Elastic constant C33 and Young's modulus for a set of crystals that contain platinum

For 14 crystals that contain platinum I calculated the elastic constant C33 and Young's modulus with PBEsol, running the calculations in VASP 6.6.1. The table lists the results.

\begin{tabular}{lrrr}
\hline
crystal & structure & C33 (GPa) & Young's modulus (GPa) \\
\hline
PtSn3S8 & R-3m & 104.4 & 69.75 \\
SrPdPtAs2 & P4/nmm & 166.1 & 91.00 \\
NbCu2Pt & P4/mmm & 193.4 & 70.58 \\
Mg2Pt3O8 & R-3m & 222.8 & 117.25 \\
Al3PtRhIr & P4mm & 253.4 & 234.30 \\
MnPt & P4/mmm & 257.7 & 198.15 \\
Al2CuPt & P-6m2 & 281.4 & 139.16 \\
MgPt2W & P4/mmm & 285.6 & 275.12 \\
AlPt3 & I4/mcm & 333.7 & 237.02 \\
Co3PtSi4 & R3 & 381.6 & 235.11 \\
CoNi3Pt2Si6 & P4mm & 419.6 & 192.69 \\
CoPt & WC type & 424.8 & 285.94 \\
NbPtIrRu & P4mm & 454.3 & 311.53 \\
Pt3Re & I4/mmm & 483.8 & 404.46 \\
\hline
\end{tabular}

As a rule, the elastic constant C33 is higher where the Young's modulus is higher, though not in every case. MgPt2W has a higher Young's modulus than CoNi3Pt2Si6 (275.12 GPa against 192.69 GPa), yet its elastic constant C33 is lower (285.6 GPa against 419.6 GPa). In this table Pt3Re reaches the highest elastic constant C33, 483.8 GPa, while PtSn3S8 has the lowest elastic constant C33, 104.4 GPa. Averaged over the 3 crystals that contain cobalt, the elastic constant C33 is 408.7 GPa. For the rest it is 276.1 GPa.